RPBE calculations in GPAW supplied the band gaps of the 11 crystals of space group Cmmm that contain oxygen in the following table. Geometries were taken from a prior relaxation with PBEsol. The mean atomic mass is not a calculated result. It follows directly from the chemical formula.

```
crystal	mean atomic mass (u)	band gap (eV)
Hf3TiO8	59.28	2.51
SnSiO4	35.13	2.24
SiCO4	17.35	2.21
TiSn3O8	44.33	1.77
HfGeO4	52.52	1.75
TiSi3O8	21.68	1.70
HfTeO4	61.68	1.37
TiSiO4	23.32	1.19
GeTeO4	44.04	0.51
W2MoO9	50.64	0.30
TiTaO4	48.80	0.00
```

No clear relation between the mean atomic mass and the band gap appears in this table. Similar values of mean atomic mass need not imply similar values of band gap: TiSn3O8 and GeTeO4 have 44.33 u and 44.04 u, but 1.77 eV and 0.51 eV. The largest band gap belongs to Hf3TiO8 (2.51 eV) and the smallest to TiTaO4 (0.00 eV).

The band gaps from RPBE are usually lower than measured values.